# A computational survey of ionisation energy, surface energy and minimum direct gap in films with (110) faces that contain arsenic

Using r2SCAN within VASP 6.6.1, we calculated the ionisation energy, surface energy and minimum direct gap of 11 films with (110) faces that contain arsenic. The results are collected in the table.

| crystal | crystal structure | film | ionisation energy (eV) | surface energy (J/m²) | minimum direct gap (eV) |
|---|---|---|---|---|---|
| BiAsSe(110) | Pnma | 3.5 Å | 5.2 | 0.3 | 0.6 |
| CdGeAs2(110) | I-42d | 4.3 Å | 5.5 | 0.5 | 1.2 |
| In2SbAs(110) | I-42d | 13.4 Å | 4.9 | 0.5 | 0.8 |
| InAs(110) | zinc blende | 6.4 Å | 5.1 | 0.6 | 1.1 |
| MgSnAs2(110) | I-42d | 10.8 Å | 5.4 | 0.7 | 1.2 |
| PdAsSe(110) | P2_13 | 4.3 Å | 5.1 | 0.7 | 0.3 |
| LiMgAs(110) | half-Heusler | 6.6 Å | 4.7 | 0.8 | 1.8 |
| AlAs(110) | zinc blende | 18.1 Å | 5.6 | 0.9 | 1.9 |
| YAsO4(110) | I4_1/amd | 5.0 Å | 7.9 | 1.0 | 4.3 |
| ScAsO4(110) | I4_1/amd | 7.1 Å | 8.2 | 1.0 | 4.0 |
| BAs(110) | zinc blende | 22.0 Å | 5.3 | 1.6 | 1.7 |

Among the crystals considered, BAs(110) has the highest surface energy (1.6 J/m²), while BiAsSe(110) has the lowest (0.3 J/m²). In general, the minimum direct gap is larger where the surface energy is higher, although the relation is not strict. This tendency is not without exceptions. Although PdAsSe(110) has the higher surface energy (0.7 J/m² against 0.5 J/m² for CdGeAs2(110)), its minimum direct gap of 0.3 eV is smaller than that of CdGeAs2(110), 1.2 eV. Similarly, BAs(110) and AlAs(110) depart from the trend: although the surface energy of BAs(110) is higher (1.6 J/m² compared with 0.9 J/m²), its minimum direct gap is smaller (1.7 eV versus 1.9 eV).